Maximum atomic spin moment and gap between filled and empty levels for a set of point defects in crystals that contain potassium

For 8 point defects in crystals that contain potassium we calculated the maximum atomic spin moment and gap between filled and empty levels with r2SCAN+D3(BJ), running the unnamed code, and the results are summarised below. Relaxation of the structures had been done with r2SCAN ahead of these runs.

```
crystal,crystal structure,defect,max. spin moment of an atom (μB),gap between filled and empty levels (eV)
KZnF3,cubic perovskite,"K vacancy, cell of 34 atoms",0.06,0.00
KNbO3,P4mm,"K vacancy, cell of 29 atoms",0.11,0.00
K2GeAs2,Ibam,"As vacancy, cell of 29 atoms",0.13,0.51
K2MgZnF6,Fm-3m,14.3% Tl,0.20,0.55
K6Si2O7,P2_1/c,"N-doped, cell of 30 atoms",0.52,1.41
KBe2BO3F2,R32,"P-doped, cell of 36 atoms",0.21,1.51
KClO3,R3m,"Cl vacancy, cell of 44 atoms",0.30,1.82
K2WO4,C2/m,"W vacancy, cell of 27 atoms",1.43,2.39
```

The 5 crystals that contain oxygen have a mean gap between filled and empty levels of 1.43 eV, against 0.35 eV for the rest. In most cases a crystal with a larger gap between filled and empty levels also has a larger maximum atomic spin moment. Not every pair fits. P-doped KBe2BO3F2 has a gap between filled and empty levels of 1.51 eV and N-doped K6Si2O7 one of 1.41 eV, yet the maximum atomic spin moment of P-doped KBe2BO3F2 (0.21 μB) is smaller than that of N-doped K6Si2O7 (0.52 μB).